Each row of the table is one of 6 point defects in crystals that contain bismuth. The columns give the gap between filled and empty levels and change in volume per atom from PBEsol calculations. CP2K 2026.2 was used for all of them.

```
crystal      crystal structure                      defect  gap between filled and empty levels (eV)  change in volume (%)
Bi2SeO2                 I4/mmm  Au-doped, cell of 25 atoms                                     0.548                 4.853
SrBi2O6                  P-31m  Se-doped, cell of 27 atoms                                     0.088                 4.534
KZnBi                   P4/nmm                      25% Ga                                     0.000                 2.296
Al2Ga2BiAs3                 Pm   S-doped, cell of 32 atoms                                     0.000                 0.212
Ga2BiSe4                P4/nnc  Zn-doped, cell of 28 atoms                                     0.000                −1.450
BaBiO3                    C2/m                      25% As                                     0.558                −6.314
```

For these crystals, the change in volume per atom and the gap between filled and empty levels appear unrelated. The mean gap between filled and empty levels is 0.398 eV for the 3 crystals that contain oxygen. It is 0.000 eV for the others.